Using VASP with PBE+rVV10L, the density of states near the Fermi level and work function were calculated for 9 films with (10-10) faces, and the table below presents them side by side. The structures used here were not relaxed with the same method but had been relaxed beforehand with PBEsol.

```
crystal         crystal structure                     film  DOS within 0.2 eV of the Fermi level (states/eV per atom)  work function (eV)
RhB(10-10)              NiAs type                   11.6 Å                                                        0.2                4.49
AlCu(10-10)                  R-3m                    6.3 Å                                                        0.3                4.34
ZrN(10-10)              NiAs type                   11.0 Å                                                        0.4                4.07
SiC(10-10)              NiAs type                    7.4 Å                                                        0.4                6.08
WMoN2(10-10)                P-3m1                    9.8 Å                                                        0.5                4.52
TaNb3N4(10-10)                  –  10 Å, Ta at the surface                                                        0.5                4.22
NbN(10-10)                      –  10 Å, Nb at the surface                                                        0.5                3.83
In(10-10)                P6_3/mmc                   11.4 Å                                                        0.5                3.92
Ru(10-10)                     hcp                    9.3 Å                                                        1.3                4.85
```

For this set of crystals, the density of states near the Fermi level and the work function vary largely independently of one another. Of all the crystals in the table, SiC(10-10) has the largest work function, at 6.08 eV, whereas NbN(10-10) has the smallest work function, at 3.83 eV.